## Calculated surface energy, electron affinity, band gap and ionisation energy of films that contain selenium

The values in the table below are the surface energy, electron affinity, band gap and ionisation energy of 19 films that contain selenium, calculated with PBE using Quantum ESPRESSO 7.5.

| crystal | crystal structure | film | surface energy (J/m²) | electron affinity (eV) | band gap (eV) | ionisation energy (eV) |
|---|---|---|---|---|---|---|
| AlInCu2Se4(11-20) | P-3m1 | 3.9 Å | 0.02 | 3.8 | 1.893 | 5.70 |
| AlInSe3(10-10) | R32 | 5.9 Å | 0.06 | 4.4 | 1.193 | 5.60 |
| GeSnSe2(110) | Cmc2_1 | 4.2 Å | 0.13 | 4.2 | 1.222 | 5.40 |
| Sn4PbSe5(100) | I4/mmm | 4.3 Å | 0.14 | 3.5 | 1.244 | 4.76 |
| HgSe(110) | zinc blende | 6.6 Å | 0.16 | 4.7 | 0.639 | 5.34 |
| Bi2Se3(001) | Pnma | 22.9 Å | 0.20 | 4.4 | 0.998 | 5.39 |
| ZnCd3Te2Se2(010) | Cm | 6.6 Å | 0.23 | 4.0 | 1.488 | 5.45 |
| Zn5Te3Se2(11-20) | R3m | 6.4 Å | 0.26 | 3.7 | 1.757 | 5.41 |
| BiSb3Te4Se2(010) | Cm | 6.3 Å | 0.28 | 4.3 | 0.181 | 4.46 |
| Bi2SeO2(100) | I4/mmm | 3.9 Å | 0.30 | 3.5 | 1.500 | 4.97 |
| Cd5SeS4(11-20) | R3m | 8.5 Å | 0.32 | 4.4 | 1.563 | 5.94 |
| Ge2SnTe2Se(11-20) | P3m1 | 6.3 Å | 0.32 | 4.3 | 0.603 | 4.85 |
| GaCuSe2(110) | I-42d | 8.1 Å | 0.32 | 4.1 | 0.993 | 5.12 |
| AlCuSe2(110) | I-42d | 10.0 Å | 0.35 | 4.1 | 1.224 | 5.33 |
| Te5Se(100) | P2 | 11.6 Å | 0.42 | 4.7 | 0.359 | 5.02 |
| La2Se2S(11-20) | P-6m2 | 9.3 Å | 0.46 | 2.7 | 1.247 | 3.92 |
| LaCuSeO(100) | P4/nmm | 8.1 Å | 0.64 | 2.2 | 1.400 | 3.62 |
| Y2Se2S(11-20) | P-6m2 | 6.6 Å | 0.66 | 3.4 | 0.293 | 3.68 |
| Sc2SeC(11-20) | R3m | 7.6 Å | 0.67 | 2.9 | 0.979 | 3.90 |

No crystal in the table has a surface energy above that of Sc2SeC(11-20), which is 0.67 J/m², or below that of AlInCu2Se4(11-20), which is 0.02 J/m². The surface energy and the ionisation energy broadly run against each other here, so that a higher surface energy usually comes with a lower ionisation energy. Cd5SeS4(11-20) and Sn4PbSe5(100) go against the trend. With a surface energy of 0.32 J/m², Cd5SeS4(11-20) lies above Sn4PbSe5(100) at 0.14 J/m², while its ionisation energy is higher, at 5.94 eV against 4.76 eV. The mean surface energy is 0.14 J/m² for the 3 crystals that contain aluminium and 0.34 J/m² for all the others.